This table contains calculated density of states near the Fermi level and change in volume per atom for 12 nitrogen-doped crystals. Method: PBE. Program: VASP.

| crystal | crystal structure | defect | DOS within 0.4 eV of the Fermi level (states/eV per atom) | change in volume (%) |
|---|---|---|---|---|
| TaNb3O8 | Cmmm | N-doped, cell of 24 atoms | 0.45 | 0.179 |
| LiB2C4 | Cmmm | N-doped, cell of 28 atoms | 0.10 | 0.096 |
| Zr2SnC | P6_3/mmc | N-doped, cell of 32 atoms | 0.41 | -0.602 |
| TiNb3Al2C2 | P3m1 | N-doped, cell of 32 atoms | 0.38 | -0.455 |
| Ta4NbC5 | C2/m | N-doped, cell of 30 atoms | 0.33 | -0.146 |
| TiC | rock salt | N-doped, cell of 54 atoms | 0.16 | -0.225 |
| TaC | P6_3mc | N-doped, cell of 32 atoms | 0.38 | -0.368 |
| Hf5Al2C3 | R-3m | N-doped, cell of 30 atoms | 0.28 | -0.826 |
| Si5C | P3m1 | N-doped, cell of 24 atoms | 0.15 | 1.958 |
| TiTa2C3 | C2/m | N-doped, −0.75% biaxial strain in the (11-20) plane, cell of 24 atoms | 0.32 | -0.072 |
| HfTaAlC | P-3m1 | N-doped, cell of 32 atoms | 0.33 | -0.378 |
| TiIrO4 | Pmmm | N-doped, cell of 24 atoms | 0.35 | 0.342 |

A relation between density of states near the Fermi level and change in volume per atom cannot be made out from these values. Averaged over the 3 crystals that contain aluminium, the change in volume per atom is -0.553 %. Over the others it is 0.129 %.